Below are 6 crystals of space group P3m1 with their density of states near the Fermi level and Fermi velocity, calculated with WC using Quantum ESPRESSO 7.5. All structures had been relaxed with PBE before these calculations. No calculation was needed for the mean atomic mass. It is fixed by each formula.

```
crystal,mean atomic mass (u),DOS within 0.2 eV of the Fermi level (states/eV per atom),mean Fermi velocity (×10⁵ m/s)
TiMoC,51.94,0.6,2.016
HfMoC,95.48,0.7,2.122
MnFe2Pt,90.43,1.3,2.648
MnFe2Co,56.39,1.3,2.658
TaNbN2,75.47,0.3,3.269
CrMoC,53.32,0.7,4.218
```

CrMoC has the highest Fermi velocity in the table, at 4.218 ×10⁵ m/s. TiMoC has the lowest Fermi velocity, at 2.016 ×10⁵ m/s. Knowing the Fermi velocity of a crystal in this table says little about its mean atomic mass. Compare MnFe2Pt and MnFe2Co. Their Fermi velocity is nearly equal, 2.648 ×10⁵ m/s and 2.658 ×10⁵ m/s, while their mean atomic mass clearly differs, 90.43 u and 56.39 u.